# Table of band gaps for crystals that contain antimony

We calculated the band gaps of 9 crystals that contain antimony with AM05, using Elk 10.4.9. The results are listed below. The geometries used here come from earlier relaxations with r2SCAN. Mean atomic masses need no calculation of the kind above. They are read off the chemical formula.

```
crystal        structure  band gap (eV)  mean atomic mass (u)
GaInSb2             P3m1           0.00                107.02
Ga4SbAs2P            R3m           0.00                 72.68
GaInSb2            P-4m2           0.00                107.02
GaAlSb2             P3m1           0.16                 85.06
Al3GaSb2As2         Cmm2           0.43                 68.00
Al3GaSb4           P-43m           0.45                 79.71
Al3SbAs2            P3m1           0.58                 58.76
AlSb         zinc blende           1.23                 74.37
LaAl2SbO6         P4/mmm           2.65                 41.06
```

The 6 crystals that contain gallium have a mean band gap of 0.17 eV, the others a mean of 1.49 eV. There is a tendency for the band gap to be smaller when the mean atomic mass is higher. The tendency does not hold for GaAlSb2 and Ga4SbAs2P. Although GaAlSb2 has a higher mean atomic mass (85.06 u against 72.68 u), its band gap of 0.16 eV is larger than the 0.00 eV of Ga4SbAs2P. AlSb and Al3GaSb2As2 also go against the tendency. With 74.37 u, AlSb has a higher mean atomic mass than Al3GaSb2As2 with 68.00 u. Its band gap is nevertheless larger: 1.23 eV against 0.43 eV.